Calculated values (r2SCAN+D3(BJ), VASP) of the band gap, density and volume per atom are tabulated for 17 crystals that contain zirconium. Values of mean atomic mass follow directly from the chemical formula.

| crystal | band gap (eV) | density (g/cm³) | volume per atom (Å³) | mean atomic mass (u) |
|---|---|---|---|---|
| ZrSn3Te8 (Cm) | 0.00 | 6.28 | 32.331 | 122.35 |
| ZrTiTe4 (P2/m) | 0.00 | 6.24 | 28.797 | 108.25 |
| Zr2Te5S (Pm) | 0.00 | 6.26 | 28.276 | 106.56 |
| ZrHf3Se8 (P2/m) | 0.74 | 6.91 | 25.197 | 104.87 |
| Zr2HfTaSe8 (C2/m) | 0.00 | 6.66 | 24.375 | 97.80 |
| ZrHfTeSeS2 (Pm) | 0.00 | 5.87 | 25.499 | 90.07 |
| ZrHfSe3S (C2/m) | 0.61 | 6.06 | 24.621 | 89.78 |
| Zr2Sn3Se10 (C2/m) | 0.58 | 5.61 | 26.227 | 88.55 |
| ZrSnSe4 (P-3m1) | 0.65 | 5.62 | 25.895 | 87.64 |
| ZrTi2Te2Se4 (C2/m) | 0.00 | 5.59 | 25.008 | 84.23 |
| ZrSe2 (CdI2 type) | 0.60 | 5.40 | 25.521 | 83.06 |
| Zr4TeSe4S3 (Cm) | 0.22 | 4.97 | 25.201 | 75.38 |
| Zr2TiSe5S (Cm) | 0.34 | 5.08 | 23.862 | 73.03 |
| ZrHfS4 (P-1) | 1.23 | 4.91 | 22.435 | 66.33 |
| Zr3SnS8 (Cm) | 0.41 | 3.90 | 23.045 | 54.07 |
| Zr2CS2 (I4/mmm) | 0.00 | 4.14 | 20.719 | 51.72 |
| ZrO2 (R-3m) | 4.32 | 5.43 | 12.556 | 41.07 |

A higher mean atomic mass tends to go with a larger volume per atom, though not in every case. Against the tendency, the volume per atom of Zr2HfTaSe8 is smaller than that of ZrSe2 (24.375 Å³ against 25.521 Å³), although Zr2HfTaSe8 has the higher mean atomic mass (97.80 u against 83.06 u). Averaged over the 6 crystals that contain tellurium, the volume per atom is 27.519 Å³. Over the remaining crystals it is 23.132 Å³.